This page gives calculated lattice parameter a, density and density of states near the Fermi level for 12 crystals of space group P3m1 that contain carbon. The calculations were done in VASP at the PBE level. The mean atomic mass is simply derived from the formula, so it does not depend on the calculations.

| crystal | a (Å) | density (g/cm³) | mean atomic mass (u) | DOS within 0.2 eV of the Fermi level (states/eV per atom) |
|---|---|---|---|---|
| Si6GeC | 3.69 | 2.9 | 31.6 | 0.10 |
| MgAl2GeC | 3.76 | 3.4 | 32.6 | 0.21 |
| Ge4PbC3 | 3.56 | 6.6 | 66.7 | 0.21 |
| Hf2TiC2N | 3.20 | 10.6 | 73.8 | 0.22 |
| ZrHf2BC2 | 3.32 | 10.1 | 80.5 | 0.24 |
| TaPC2 | 3.16 | 6.7 | 59.0 | 0.26 |
| NbSi3C4 | 3.15 | 4.1 | 28.2 | 0.32 |
| Ge2SnPb3C2 | 3.63 | 7.9 | 113.7 | 0.35 |
| ZnAl2GeC | 3.30 | 3.9 | 40.8 | 0.41 |
| Ta2W3CN4 | 2.92 | 15.3 | 98.1 | 0.42 |
| HfCr2CN2 | 3.09 | 9.0 | 53.8 | 0.52 |
| Ta2Ru2CN3 | 3.13 | 11.0 | 77.3 | 0.62 |

There is a rough trend that the density of states near the Fermi level is lower where the lattice parameter a is larger. Ge2SnPb3C2 and Hf2TiC2N go the other way. Although the lattice parameter a of Ge2SnPb3C2 (3.63 Å) is larger than that of Hf2TiC2N (3.20 Å), the density of states near the Fermi level of Ge2SnPb3C2 (0.35 states/eV per atom) is higher than that of Hf2TiC2N (0.22 states/eV per atom). ZnAl2GeC and TaPC2 also go against the trend: the lattice parameter a of ZnAl2GeC is larger (3.30 Å against 3.16 Å), yet its density of states near the Fermi level is higher (0.41 states/eV per atom against 0.26 states/eV per atom).